This table lists formation energy and Fermi velocity for 10 crystals of two elements. All values were calculated with SCAN in VASP 6.6.1.

| crystal | formation energy (eV/atom) | mean Fermi velocity (×10⁵ m/s) |
|---|---|---|
| Li3La (Cu3Au type) | 0.26 | 1.322 |
| V2Co (antifluorite) | 0.38 | 2.576 |
| NiS (NiAs type) | -0.35 | 3.531 |
| Ru3W (Pmmm) | 0.08 | 4.340 |
| HfRh3 (Cu3Au type) | -0.83 | 4.751 |
| LiNb (CsCl type) | 0.63 | 4.964 |
| AlRh (CsCl type) | -1.32 | 5.483 |
| SiGe (NiAs type) | 0.45 | 12.044 |
| SiGe (I-4m2) | 0.42 | 13.733 |
| GaPb (CsCl type) | 0.16 | 14.397 |

The formation energy ranges from -1.32 eV/atom for AlRh to 0.63 eV/atom for LiNb. The formation energy does not follow the Fermi velocity in any clear way here.